The table lists 16 crystals with the hcp structure with their lattice parameter c and volume per atom, calculated with PET-OMat-S in UPET 0.3.1.

<table>
<tr><th>crystal</th><th>c (Å)</th><th>volume per atom (Å³)</th></tr>
<tr><td>Ni</td><td>4.0729</td><td>10.8</td></tr>
<tr><td>Mo</td><td>4.8666</td><td>16.1</td></tr>
<tr><td>Sn</td><td>5.6072</td><td>27.8</td></tr>
<tr><td>Ge</td><td>4.9547</td><td>19.4</td></tr>
<tr><td>Pd</td><td>4.6122</td><td>15.4</td></tr>
<tr><td>Tc</td><td>4.3979</td><td>14.4</td></tr>
<tr><td>Nb</td><td>5.2529</td><td>18.9</td></tr>
<tr><td>Sr</td><td>6.9830</td><td>54.8</td></tr>
<tr><td>Al</td><td>4.7858</td><td>16.5</td></tr>
<tr><td>In</td><td>5.5032</td><td>27.8</td></tr>
<tr><td>Dy</td><td>5.6345</td><td>32.0</td></tr>
<tr><td>Tl</td><td>5.5814</td><td>31.5</td></tr>
<tr><td>K</td><td>7.6798</td><td>73.5</td></tr>
<tr><td>Er</td><td>5.5610</td><td>30.9</td></tr>
<tr><td>Ca</td><td>6.4197</td><td>42.4</td></tr>
<tr><td>Mg</td><td>5.1629</td><td>22.7</td></tr>
</table>

The volume per atom ranges from 10.8 Å³ for Ni to 73.5 Å³ for K. The lattice parameter c and the volume per atom tend to rise together: a larger lattice parameter c usually means a larger volume per atom. Sn and Er go against this tendency: Sn has the larger lattice parameter c (5.6072 Å against 5.5610 Å), yet its volume per atom, 27.8 Å³, is smaller than that of Er, 30.9 Å³.